## Data set of volume per atom, maximum zone-centre phonon frequency without LO shift and minimum optical phonon frequency for crystals that contain tantalum

The volume per atom, maximum zone-centre phonon frequency without LO shift and minimum optical phonon frequency given here for 14 crystals that contain tantalum were obtained by calculation, using PET-OMat-S+D3(BJ) as implemented in UPET 0.3.1. The mean atomic mass in the table is not a result of the calculations. It follows directly from the chemical formula.

| crystal | mean atomic mass (u) | volume per atom (Å³) | max. phonon at Γ, no LO shift (cm⁻¹) | min. optical phonon at Γ (cm⁻¹) |
|---|---|---|---|---|
| LuTaO4 (R-3m) | 70 | 10.87 | 711 | 39 |
| Ta2NbPO10 (Pmm2) | 46 | 11.67 | 970 | -544 |
| Ti2TaVO8 (Cm) | 38 | 12.62 | 874 | 96 |
| TaNbP2O10 (Pm) | 35 | 12.75 | 1054 | 59 |
| TaNb2PO10 (P-4) | 40 | 12.95 | 1016 | 57 |
| TaNb2AsO10 (P-4) | 43 | 13.49 | 992 | 68 |
| TaNbP2 (Imm2) | 84 | 15.54 | 398 | 163 |
| TaNb2VO10 (Amm2) | 41 | 16.69 | 967 | -63 |
| TaIrS4 (Pmn2_1) | 84 | 18.64 | 415 | 21 |
| TaSbO5 (I4mm) | 55 | 18.67 | 1002 | -153 |
| TaNb2Bi3 (Cm) | 166 | 22.49 | 215 | 48 |
| TaSbCl8 (Cmmm) | 59 | 27.26 | 377 | -85 |
| TaAsCl8 (P2) | 54 | 27.42 | 393 | -40 |
| TaInCl8 (P2) | 58 | 27.82 | 403 | 44 |

The mean atomic mass and the maximum zone-centre phonon frequency without LO shift tend to run in opposite directions here: a higher mean atomic mass usually comes with a lower maximum zone-centre phonon frequency without LO shift. Not every pair follows the trend. LuTaO4, whose mean atomic mass is higher than that of TaAsCl8 (70 u versus 54 u), has a maximum zone-centre phonon frequency without LO shift of 711 cm⁻¹, which is higher than the 393 cm⁻¹ found for TaAsCl8. Likewise, TaSbO5 has a higher mean atomic mass than Ti2TaVO8 (55 u and 38 u), yet the maximum zone-centre phonon frequency without LO shift of TaSbO5 (1002 cm⁻¹) is higher than the maximum zone-centre phonon frequency without LO shift of Ti2TaVO8 (874 cm⁻¹).

In the phonon tables, a negative frequency is the usual way of writing an imaginary one. Such a value means that the structure is not stable in this form.